# A table of substitution energy and density of states near the Fermi level for zinc-doped crystals

For 11 zinc-doped crystals, the substitution energy and density of states near the Fermi level were calculated with PBE. The calculations were done in VASP 6.6.1. The table shows the results.

```
crystal        crystal structure                                                                 defect  substitution energy (eV)  DOS within 0.4 eV of the Fermi level (states/eV per atom)
CoNi4Si10                   Immm                                             Zn-doped, cell of 30 atoms                      3.03                                                      0.284
Al3Rh                     P4/mmm                                             Zn-doped, cell of 32 atoms                      1.84                                                      0.402
Co9S8                      Fm-3m                                             Zn-doped, cell of 34 atoms                      1.17                                                      0.526
Y3Ti3Al2C2                  P4mm                                             Zn-doped, cell of 30 atoms                      0.51                                                      0.665
Be2Cu                cubic Laves                                             Zn-doped, cell of 24 atoms                      0.26                                                      0.166
WSiGe                       I4mm                                             Zn-doped, cell of 27 atoms                      0.20                                                      0.254
AlAg6Bi                     Pmm2                                             Zn-doped, cell of 32 atoms                      0.14                                                      0.273
Ru                           fcc                                             Zn-doped, cell of 27 atoms                      0.02                                                      1.052
BaAlGe                     P-6m2  Zn-doped, +2.25% biaxial strain in the (0001) plane, cell of 24 atoms                     -0.17                                                      0.535
Li                           hcp                                             Zn-doped, cell of 36 atoms                     -0.45                                                      0.443
NaSc2AgTe2Se2             P4/mmm                                             Zn-doped, cell of 32 atoms                     -0.46                                                      0.275
```

The table spans values of the density of states near the Fermi level from 0.166 states/eV per atom to 1.052 states/eV per atom. The top value is found for Zn-doped Ru. The bottom value is found for Zn-doped Be2Cu. The density of states near the Fermi level does not show a clear connection to the substitution energy here.

We consider only neutral defects. Each energy assumes that atoms are exchanged with the pure elements.